This table gives the density and volume per atom of 10 crystals that contain nitrogen. The values are results of calculations with PBEsol in the unnamed code. The mean atomic mass in the table was not computed. It is fixed by the chemical formula.

| crystal | density (g/cm³) | mean atomic mass (u) | volume per atom (Å³) |
|---|---|---|---|
| GdN (zinc blende) | 7.76 | 85.63 | 18.3 |
| Ta3N (P-3m1) | 15.92 | 139.21 | 14.5 |
| Hf3N2 (R-3m) | 13.70 | 112.70 | 13.7 |
| HfN (Cmcm) | 12.19 | 96.25 | 13.1 |
| HfN (CsCl type) | 14.71 | 96.25 | 10.9 |
| Cr3GeN (P-42_1m) | 7.46 | 48.52 | 10.8 |
| TaN (WC type) | 15.23 | 97.48 | 10.6 |
| Mo3N4 (Pm-3m) | 7.91 | 49.13 | 10.3 |
| Hf3Al3W2Mo2N10 (P1) | 10.95 | 65.80 | 10.0 |
| AlN (CsCl type) | 3.92 | 20.49 | 8.7 |

Crystals with a higher mean atomic mass tend to have a higher density as well. The rule is not strict. Not every pair follows this. GdN has a mean atomic mass of 85.63 u, and Mo3N4 one of 49.13 u. The density of GdN is lower, however, at 7.76 g/cm³ compared with 7.91 g/cm³. The density spans a range from 3.92 g/cm³ for AlN to 15.92 g/cm³ for Ta3N.